The shear modulus and longitudinal speed of sound of crystals of the Cu3Au type that contain nickel

This table gives calculated shear modulus and longitudinal speed of sound for 13 crystals of the Cu3Au type that contain nickel. The method is EAM, and the program is LAMMPS.

| crystal | shear modulus (GPa) | longitudinal speed of sound (km/s) |
|---|---|---|
| Al3Ni | 68 | 7.423 |
| AlNi3 | 71 | 6.045 |
| Fe3Ni | 84 | 5.986 |
| Ni3Cu | 82 | 5.570 |
| Ni3Pd | 63 | 4.965 |
| ZrNi3 | 56 | 4.904 |
| NiCu3 | 61 | 4.900 |
| NiPd3 | 53 | 4.760 |
| Ni3Pt | 70 | 4.757 |
| NiPt3 | 74 | 4.348 |
| NiAg3 | 41 | 4.155 |
| Ni3Au | 50 | 4.116 |
| NiAu3 | 39 | 3.534 |

The highest longitudinal speed of sound belongs to Al3Ni (7.423 km/s), the lowest longitudinal speed of sound to NiAu3 (3.534 km/s). There is a tendency for the shear modulus to be higher in crystals whose longitudinal speed of sound is higher. Compare Ni3Pd with NiPt3: a higher longitudinal speed of sound for Ni3Pd (4.965 km/s against 4.348 km/s) comes with a lower shear modulus (63 GPa against 74 GPa). Changing one element down its group gives the series NiCu3 4.900 km/s, NiAg3 4.155 km/s, NiAu3 3.534 km/s, in which the longitudinal speed of sound falls at each step.